### Transverse speed of sound, density and shear modulus results for crystals of space group C2/m that contain carbon

Calculations with PET-OMat-S in UPET 0.3.1 were carried out for 18 crystals of space group C2/m that contain carbon. The table lists the resulting transverse speed of sound, density and shear modulus.

| crystal | transverse speed of sound (km/s) | density (g/cm³) | shear modulus (GPa) |
|---|---|---|---|
| Ti3CN2 | 5.9 | 5.185 | 178 |
| Ta5VC6 | 3.6 | 12.999 | 170 |
| Hf2Ti3CN4 | 4.1 | 8.825 | 150 |
| Hf6CN5 | 3.3 | 13.500 | 148 |
| TiTaWC3 | 3.9 | 11.681 | 178 |
| Zr2Hf2CN3 | 3.8 | 10.155 | 145 |
| Hf3Nb3C2N4 | 3.6 | 10.711 | 140 |
| TaV2CrC4 | 4.4 | 8.304 | 164 |
| TaV2WC4 | 4.0 | 10.681 | 175 |
| Cr6C5 | 4.8 | 6.051 | 142 |
| Ti5CN4 | 5.7 | 5.243 | 169 |
| Ti5MoC6 | 5.7 | 5.543 | 179 |
| Ta6CN2 | 2.6 | 15.211 | 103 |
| ZrHf2MoC4 | 4.2 | 10.245 | 177 |
| Hf2Nb3C2N3 | 3.7 | 10.057 | 137 |
| ZrHf2C2N | 4.0 | 10.835 | 171 |
| ZrVC2 | 4.8 | 6.266 | 143 |
| Ti3Ta2NbC6 | 4.6 | 8.616 | 179 |

As a rule, where the density was higher, the transverse speed of sound was lower. Against the tendency, ZrHf2C2N shows a higher density than Hf2Nb3C2N3 (10.835 g/cm³ vs. 10.057 g/cm³), while its transverse speed of sound is higher (4.0 km/s vs. 3.7 km/s). Of all entries, Ta6CN2 had the highest density (15.211 g/cm³) and Ti3CN2 the lowest (5.185 g/cm³). The mean density was 7.515 g/cm³ among the 6 crystals that contain titanium and 10.418 g/cm³ among the rest. These calculations did not establish whether every crystal listed could be made. Some of them existed only on paper.